## Calculated formation energy, effective hole mass and minimum direct gap for crystals that contain zinc

Here are 9 crystals that contain zinc with their formation energy, effective hole mass and minimum direct gap. The values come from PBEsol calculations run in VASP.

```
crystal      structure  formation energy (eV/atom)  hole mass (mₑ)  minimum direct gap (eV)
Zn7Se2S5         I-4m2                     −0.7645            0.35                    1.713
ZnPbSb4O12       P-31m                     −1.4936            1.40                    2.179
ZnAlInTe2S2         C2                     −0.5647            0.29                    0.941
ZnIn2Te4           I-4                     −0.3197            0.17                    0.846
Zn2MoSiO7           Cm                     −2.0248            2.00                    2.308
ZnCd5SeS5           Cm                     −0.6276            0.31                    0.988
ZnBe2H6           C222                      0.0445            1.12                    5.306
Zn2InAgS4        I-42m                     −0.6086            0.31                    0.986
Rb2MgZnF6       P4/mmm                     −2.9211            1.17                    5.796
```

ZnBe2H6 has the highest formation energy in the table at 0.0445 eV/atom, and Rb2MgZnF6 the lowest at −2.9211 eV/atom. As a rule, though with exceptions, the effective hole mass is smaller where the formation energy is higher. Compare ZnBe2H6 and ZnCd5SeS5: ZnBe2H6 has a formation energy of 0.0445 eV/atom and ZnCd5SeS5 one of −0.6276 eV/atom, so ZnBe2H6 has the higher formation energy. Its effective hole mass is larger, though: 1.12 mₑ for ZnBe2H6, 0.31 mₑ for ZnCd5SeS5. For the 3 crystals that contain indium, the formation energy averages −0.4977 eV/atom. The others average −1.2978 eV/atom.